**Crystals of the Cu3Au type: Fermi velocity and density of states near the Fermi level**

The Fermi velocity and density of states near the Fermi level shown for these 9 crystals of the Cu3Au type come from LDA calculations run in Elk 10.4.9. Relaxation of the crystal structures was done first, with r2SCAN. The mean atomic mass is derived from the formula alone.

| crystal | mean Fermi velocity (×10⁵ m/s) | DOS within 0.2 eV of the Fermi level (states/eV per atom) | mean atomic mass (u) |
|---|---|---|---|
| Zr3Cu | 2.90 | 1.252 | 84.3 |
| NbRh3 | 5.21 | 0.572 | 100.4 |
| HfRh3 | 4.29 | 0.889 | 121.8 |
| AlIr3 | 3.36 | 1.038 | 150.9 |
| Ta3Cu | 3.73 | 1.155 | 151.6 |
| NbW3 | 3.47 | 1.450 | 161.1 |
| GaIr3 | 2.97 | 1.151 | 161.6 |
| CoAu3 | 1.67 | 1.899 | 162.5 |
| AgW3 | 6.21 | 0.572 | 164.8 |

The Fermi velocity ranges from 1.67 ×10⁵ m/s for CoAu3 to 6.21 ×10⁵ m/s for AgW3. In most cases, a crystal with a higher density of states near the Fermi level has a lower Fermi velocity. Ta3Cu runs against this: its density of states near the Fermi level is higher than that of AlIr3 (1.155 states/eV per atom against 1.038 states/eV per atom), yet its Fermi velocity is higher (3.73 ×10⁵ m/s against 3.36 ×10⁵ m/s).